Minimum direct gaps for a set of crystals that contain sulfur

Given: the minimum direct gaps of 13 crystals that contain sulfur, as calculated with RPBE in GPAW 26.7.0. A separate method, PBEsol, was used to relax the structures first. Unlike the other columns, the mean atomic mass comes from the formula, not from the calculations.

| crystal | structure | mean atomic mass (u) | minimum direct gap (eV) |
|---|---|---|---|
| Na2S | Pnma | 26 | 2.5 |
| MgS | zinc blende | 28 | 3.6 |
| InPS4 | I-4 | 46 | 2.6 |
| BaCSNCl | P2_1/m | 46 | 4.3 |
| ZnS | P6_3mc | 49 | 2.4 |
| Mg2TeS | P3m1 | 52 | 1.7 |
| ScAgS2 | R3m | 54 | 2.0 |
| CdZnS2 | Pm | 60 | 1.6 |
| Zn4TeS3 | P3m1 | 61 | 0.5 |
| GaCuSeS | Cc | 61 | 0.6 |
| ZrHf3S8 | P-42m | 74 | 0.9 |
| Mg3Pb3Se2S4 | Cm | 82 | 1.3 |
| In2SeS | Pmn2_1 | 85 | 1.4 |

As a tendency, the minimum direct gap is smaller where the mean atomic mass is higher. In2SeS and Zn4TeS3 go against it. Although the mean atomic mass of In2SeS (85 u) is higher than that of Zn4TeS3 (61 u), its minimum direct gap (1.4 eV) is larger than the 0.5 eV of Zn4TeS3. The tendency fails for BaCSNCl and Na2S too. With 46 u against 26 u, the mean atomic mass of BaCSNCl is higher, yet its minimum direct gap, 4.3 eV, is larger than the 2.5 eV found for Na2S. Of these, BaCSNCl has the largest minimum direct gap (4.3 eV) and Zn4TeS3 the smallest minimum direct gap (0.5 eV). The mean minimum direct gap is 1.1 eV among the 3 crystals that contain selenium and 2.2 eV among the rest.